Listed below are 10 crystals that contain oxygen with their mean nearest-neighbour distance and band gap, as calculated with rev-vdW-DF2 in VASP.

```
crystal           mean nearest-neighbour distance (Å)  band gap (eV)
CdFeO2 (P4/mmm)                                2.0704            0.0
MoO3 (P2_1/m)                                  1.7698            1.8
Ge6O (P-31m)                                   2.3281            0.0
VO4 (C2/c)                                     1.5577            1.3
CoNiO4 (Amm2)                                  1.8516            0.0
TaO2 (CdI2 type)                               2.0798            0.0
Bi2SeO2 (I4/mmm)                               2.5239            0.4
Sn3SO6 (P2_1/m)                                1.8444            2.3
ScHO2 (Cmc2_1)                                 1.5435            4.4
SnPbBr2O2 (P4mm)                               2.5355            0.0
```

A larger band gap mostly went together with a smaller mean nearest-neighbour distance. The tendency did not hold for Bi2SeO2 and CdFeO2. With a larger band gap (0.4 eV against 0.0 eV), Bi2SeO2 nevertheless had the larger mean nearest-neighbour distance of the two (2.5239 Å against 2.0704 Å).